Here we summarize SCAN calculations in VASP of the band gaps for 12 crystals that contain oxygen. All calculations start from structures relaxed with rev-vdW-DF2. Only the mean atomic mass is not a calculated result. It is obtained from the chemical formula.

| crystal | structure | band gap (eV) | mean atomic mass (u) |
|---|---|---|---|
| CaSn3O4 | Cm | 1.210 | 58 |
| TiCuPbO4 | I4mm | 0.000 | 55 |
| CuSn3O4 | P4mm | 0.000 | 60 |
| SrSn3O4 | Cm | 0.971 | 63 |
| SnPbO2 | Imma | 0.683 | 89 |
| BaSn3O4 | Cm | 0.973 | 70 |
| CuPbO2 | P4/nmm | 0.000 | 76 |
| CuO | I4/mmm | 0.000 | 40 |
| CdSn3O4 | Cm | 1.026 | 67 |
| MoO3 | P2_1/m | 2.026 | 36 |
| Sn6SeO5 | Amm2 | 0.458 | 73 |
| ZnPtO2 | P4/nmm | 1.134 | 73 |

In the series CaSn3O4 1.210 eV, SrSn3O4 0.971 eV, BaSn3O4 0.973 eV, with one element changing down its group, the band gap does not follow a single direction. Knowing the mean atomic mass of a crystal here tells you little about its band gap. Taking only the 4 crystals that contain copper, the mean band gap is 0.000 eV. The remaining crystals average 1.060 eV.